## Ionisation energy and electron affinity of films with (100) faces

What follows are the calculated ionisation energy and electron affinity of 12 films with (100) faces. The method was PBE, and the program was GPAW 26.7.0. The crystal structures were relaxed beforehand with LDA.

| crystal | crystal structure | film | ionisation energy (eV) | electron affinity (eV) |
|---|---|---|---|---|
| CO2(100) | P4_12_12 | 8.0 Å | 7.69 | 3.369 |
| HfSnO4(100) | Cmmm | 10.1 Å | 7.28 | 6.116 |
| TiSnO4(100) | I-4m2 | 7.6 Å | 7.06 | 4.249 |
| Ga2O3(100) | C2/m | 11.8 Å | 6.94 | 4.474 |
| AlGaO3(100) | C2/m | 17.3 Å | 6.73 | 3.303 |
| ZrTiO4(100) | I-4m2 | 5.8 Å | 6.55 | 3.881 |
| GaTlSe2(100) | I4/mcm | 11.7 Å | 5.44 | 4.867 |
| ScIn3Te4(100) | – | 8 Å, Te at the surface | 4.91 | 4.277 |
| TaAs(100) | I4_1md | 3.4 Å | 4.89 | 4.776 |
| GaIn3Te4(100) | I-42m | 8.2 Å | 4.67 | 4.280 |
| Bi2TeO2(100) | I4/mmm | 3.9 Å | 4.49 | 3.607 |
| In4Se3(100) | Pnnm | 12.1 Å | 4.20 | 4.008 |

Sorting the crystals by electron affinity does not sort them by ionisation energy in any recognisable way.